**Point defects in crystals that contain carbon: density of states near the Fermi level and substitution energy**

Calculated values, r2SCAN in GPAW: density of states near the Fermi level and substitution energy for 13 point defects in crystals that contain carbon, one row per crystal.

| crystal | crystal structure | defect | DOS within 0.4 eV of the Fermi level (states/eV per atom) | substitution energy (eV) |
|---|---|---|---|---|
| Ge3C | R3m | Sb-doped, cell of 48 atoms | 0.122 | 0.773 |
| TiC | rock salt | O-doped, cell of 32 atoms | 0.174 | −4.421 |
| Si4GeC3 | Pmm2 | P-doped, cell of 32 atoms | 0.139 | 0.726 |
| NbSi2C3 | P3m1 | P-doped, cell of 24 atoms | 0.282 | −0.024 |
| MoSiC2 | P3m1 | Al-doped, cell of 32 atoms | 0.405 | 0.427 |
| Si3C | R3m | As-doped, cell of 28 atoms | 0.134 | 1.132 |
| TaSiC2 | P3m1 | V-doped, cell of 36 atoms | 0.396 | −0.085 |
| HfTa2C3 | Immm | V-doped, cell of 30 atoms | 0.286 | 0.832 |
| ZrAlWC | P-6m2 | Ta-doped, cell of 32 atoms | 0.468 | 0.255 |
| Si3Sn2C | P3m1 | Co-doped, cell of 24 atoms | 0.252 | 1.133 |
| HfNbC2 | P-6m2 | P-doped, cell of 36 atoms | 0.336 | 0.374 |
| NbSi3C4 | P3m1 | V-doped, cell of 32 atoms | 0.194 | −0.517 |
| TiNbC2 | R-3m | Mo-doped, cell of 28 atoms | 0.321 | 2.133 |

Of all rows, Ta-doped ZrAlWC shows the highest density of states near the Fermi level, at 0.468 states/eV per atom. The lowest density of states near the Fermi level belongs to Sb-doped Ge3C, at 0.122 states/eV per atom. I checked whether the density of states near the Fermi level tracks the substitution energy, and in this set it does not in any clear way. The defects here are neutral. Their energies refer to exchanging atoms with the pure elements.